# Computed densities of states near the Fermi level of crystals of space group Cmmm

Here we have 21 crystals of space group Cmmm, and the table gives their densities of states near the Fermi level as we calculate them with PBE in SIESTA. We take the crystal structures as relaxed beforehand with PBEsol, and compute everything here on top of them. We don't compute the mean atomic mass. It follows directly from the chemical formula.

| crystal | mean atomic mass (u) | DOS within 0.2 eV of the Fermi level (states/eV per atom) |
|---|---|---|
| HfTi3N4 | 47.26 | 0.40 |
| NbRuO4 | 43.00 | 0.65 |
| TaVO4 | 49.31 | 0.53 |
| Zr3HfN4 | 63.52 | 0.32 |
| NbW5 | 168.68 | 0.42 |
| RhRu | 101.99 | 1.70 |
| TiAl2 | 33.94 | 0.43 |
| La3Si7 | 61.33 | 0.51 |
| NbVS4 | 45.35 | 0.65 |
| GaIn3Se4 | 91.26 | 0.38 |
| TiW | 115.85 | 1.35 |
| NbWO4 | 56.79 | 0.50 |
| VCrO4 | 27.82 | 0.32 |
| GaIn3S4 | 67.80 | 0.34 |
| NbVO4 | 34.64 | 0.56 |
| FeCo | 57.39 | 0.81 |
| TiNbO4 | 34.13 | 0.55 |
| Hf4C3N | 95.50 | 0.16 |
| Fe7Ni | 56.20 | 0.89 |
| RuWO4 | 58.15 | 0.46 |
| TaNF | 71.32 | 0.41 |

If we scan the density of states near the Fermi level column, RhRu comes out on top and Hf4C3N ends up at the bottom. Mean atomic mass goes up and down with no clear relation to density of states near the Fermi level in these crystals.